Table of volume per atom and density for crystals with the hcp structure

Calculations with BLYP in the unnamed plane-wave code gave the volume per atom and density of 8 crystals with the hcp structure, which are collected in this table.

\begin{tabular}{lrr}
\hline
crystal & volume per atom (Å³) & density (g/cm³) \\
\hline
K & 76.9 & 0.8 \\
La & 40.6 & 5.7 \\
Y & 33.7 & 4.4 \\
Ti & 17.8 & 4.5 \\
Pt & 16.8 & 19.3 \\
Re & 15.5 & 19.9 \\
Os & 14.9 & 21.2 \\
Ru & 14.4 & 11.6 \\
\hline
\end{tabular}

- No crystal in the table had a volume per atom above that of K, which was 76.9 Å³, or below that of Ru, which was 14.4 Å³.
- Where the density was higher, the volume per atom was usually smaller.
- The tendency did not hold for Re and Ru. Re had a density of 19.9 g/cm³ and a volume per atom of 15.5 Å³, while Ru had 11.6 g/cm³ and 14.4 Å³, so the higher density came with the larger volume per atom.
- Although Re had the larger volume per atom, it was the denser of the two, because its atoms were heavier on average (186.21 u against 101.07 u for Ru).